We calculated the maximum atomic spin moment and mean nearest-neighbour distance of 16 crystals that contain manganese with PBEsol. The calculations used VASP 6.6.1. The table gives the results. The column for mean atomic mass is derived from the formula rather than calculated.

```
crystal	max. spin moment of an atom (μB)	mean atomic mass (u)	mean nearest-neighbour distance (Å)
MnFeCoPt (Pmm2)	2.692	91.20	2.4482
NbMnO4 (I-4m2)	3.540	35.31	1.9821
MnAs (Pnma)	1.723	64.93	2.3310
MgMn6Sn6 (P6/mmm)	2.290	82.01	2.7075
Na4Mn4As3P (P4mm)	3.283	47.29	2.6285
Mn2FeCoNi10Pd2 (I4/mmm)	3.456	64.03	2.4582
Mn3Au2PtSb3 (P3m1)	4.095	124.35	2.6909
V2MnO4 (spinel)	4.264	31.55	1.9907
MnFe2CoNi4 (Pmmm)	3.140	57.54	2.4412
CsMnF3 (cubic perovskite)	4.572	48.97	2.3218
Mn3ZnGe2 (P6/mmm)	1.661	62.58	2.4613
NbMnAs2 (P-3m1)	2.250	74.42	2.4708
MnNiO3 (R3)	2.771	32.33	1.8891
RbMnSb (P4/nmm)	3.769	87.39	2.9997
MnCo2Ni4Pd (P-4m2)	2.943	64.25	2.4851
MnCoPt6 (P4/mmm)	3.691	160.54	2.7128
```

In this table, mean atomic mass and maximum atomic spin moment show no clear relation. CsMnF3 has the largest maximum atomic spin moment, 4.572 μB. Mn3ZnGe2 has the smallest maximum atomic spin moment, 1.661 μB.